This table gives 9 crystals of space group I-4m2 with their elastic constant C11, elastic constant C44 and lattice parameter a, calculated in tblite with GFN1-xTB.

| crystal | C11 (GPa) | C44 (GPa) | a (Å) |
|---|---|---|---|
| Al3Ga2As4N | 121.12 | 32.1 | 3.904 |
| Ga2In3P5 | 119.11 | 39.6 | 4.104 |
| Ga3AsP2 | 118.24 | 44.4 | 4.023 |
| AlGa2AsP2 | 119.55 | 44.6 | 4.002 |
| Si9Sn | 143.16 | 47.0 | 4.001 |
| Si4Ge2PbC3 | 229.32 | 79.7 | 3.583 |
| Si4PbC5 | 375.88 | 140.2 | 3.240 |
| Si4SnC5 | 409.03 | 142.0 | 3.193 |
| Si4GeC5 | 396.50 | 167.4 | 3.189 |

Crystals with a larger lattice parameter a mostly have a lower elastic constant C11, with some exceptions. Ga2In3P5 and Ga3AsP2 go against this: Ga2In3P5 has the larger lattice parameter a (4.104 Å against 4.023 Å) but the higher elastic constant C11 (119.11 GPa against 118.24 GPa). Elastic constant C11 spans from 118.24 GPa for Ga3AsP2 to 409.03 GPa for Si4SnC5.